SIESTA calculations at the optB88-vdW level gave the lattice parameter a and minimum direct gap of 6 crystals of space group R-3m that contain chlorine shown in the table. The mean atomic mass is not a result of the calculations. It follows directly from the chemical formula.

```
crystal,a (Å),mean atomic mass (u),minimum direct gap (eV)
Sr2NCl,3.8760,56,2.041
Li5NCl2,3.6644,15,2.124
HgCl2,3.9642,90,2.293
CdCl2,3.8790,61,3.462
ZnCl2,3.5872,45,4.342
MgCl2,3.6630,32,5.453
```

Crystals with a higher mean atomic mass mostly also have a larger lattice parameter a. The trend is broken by ZnCl2 and Li5NCl2. With 45 u, ZnCl2 has a higher mean atomic mass than Li5NCl2 with 15 u, but the lattice parameter a of ZnCl2 (3.5872 Å) is smaller than that of Li5NCl2 (3.6644 Å). In the series ZnCl2 3.5872 Å, CdCl2 3.8790 Å, HgCl2 3.9642 Å, one element is replaced by the next one down its group, and the lattice parameter a increases at every step.